## Crystals of space group I-42d: band gaps

For this part of the report we calculated the band gaps of 6 crystals of space group I-42d using HSE12s in the unnamed plane-wave code, and the results are collected in the table. The structures we used were relaxed beforehand with a different method, r2SCAN. We did not need any calculation for the mean atomic mass, because it comes straight from the formula.

| crystal | mean atomic mass (u) | band gap (eV) |
|---|---|---|
| Ti2GaPt2Sb | 112.90 | 1.2 |
| SnSe2 | 92.22 | 2.2 |
| CdZnS2 | 60.48 | 2.7 |
| SnS2 | 60.94 | 3.0 |
| MgZnS2 | 38.45 | 4.1 |
| ZnBeS2 | 34.63 | 4.2 |

ZnBeS2 comes out with the largest band gap in the table, 4.2 eV, while Ti2GaPt2Sb has the smallest, 1.2 eV. In general, the band gap goes down as the mean atomic mass goes up, although not in every case.

One case that goes against this is SnS2 compared with CdZnS2. With a mean atomic mass of 60.94 u against 60.48 u, SnS2 has the higher mean atomic mass, but its band gap of 3.0 eV is larger than the 2.7 eV of CdZnS2. The 3 crystals that contain zinc have a mean band gap of 3.7 eV, compared with 2.1 eV for the others.